### Films that contain nitrogen compared by ionisation energy and mean nearest-neighbour distance

Here 15 films that contain nitrogen appear with their ionisation energy and mean nearest-neighbour distance, each computed with PBEsol using the unnamed plane-wave code.

| crystal | crystal structure | film | ionisation energy (eV) | mean nearest-neighbour distance (Å) |
|---|---|---|---|---|
| SrN6(010) | Fddd | 8.6 Å | 5.6 | 1.38 |
| MgGeN2(11-20) | P3m1 | 16.0 Å | 4.7 | 1.86 |
| ScAl2InN4(11-20) | P3m1 | 5.0 Å | 4.8 | 1.91 |
| YAl2N3(100) | P2_1/m | 11.1 Å | 2.9 | 1.95 |
| GaInN2(010) | Cm | 8.4 Å | 5.5 | 1.96 |
| ScAlIn2N4(010) | – | 8 Å, N at the surface | 4.9 | 1.97 |
| Sc5Al5In10P4N16(010) | – | 8 Å, P at the surface | 5.6 | 2.02 |
| MgZn2N2(11-20) | P-3m1 | 8.3 Å | 4.8 | 2.04 |
| Li2SnN2(11-20) | P-3m1 | 9.8 Å | 4.4 | 2.06 |
| Sc3AlN4(11-20) | R-3m | 7.7 Å | 3.4 | 2.07 |
| Sc2InN3(10-10) | P-3m1 | 8.4 Å | 3.7 | 2.08 |
| YSc2InN4(100) | I-4m2 | 6.9 Å | 3.8 | 2.22 |
| Lu3InN4(010) | C2/m | 8.3 Å | 3.5 | 2.22 |
| Sr2N(11-20) | R-3m | 7.6 Å | 2.2 | 2.36 |
| Sr2NF(001) | Fd-3m | 10.6 Å | 2.5 | 2.52 |

In most pairs of crystals, the one with the larger mean nearest-neighbour distance has the lower ionisation energy. Sc5Al5In10P4N16(010) breaks the pattern relative to MgGeN2(11-20). Its mean nearest-neighbour distance is larger (2.02 Å against 1.86 Å), and still its ionisation energy is higher (5.6 eV against 4.7 eV). Likewise, Li2SnN2(11-20) shows a larger mean nearest-neighbour distance than YAl2N3(100) (2.06 Å versus 1.95 Å) and still has an ionisation energy (4.4 eV) that is higher than that of YAl2N3(100) (2.9 eV). YAl2N3(100) and GaInN2(010) match closely in mean nearest-neighbour distance, 1.95 Å against 1.96 Å, but not in ionisation energy, 2.9 eV against 5.5 eV.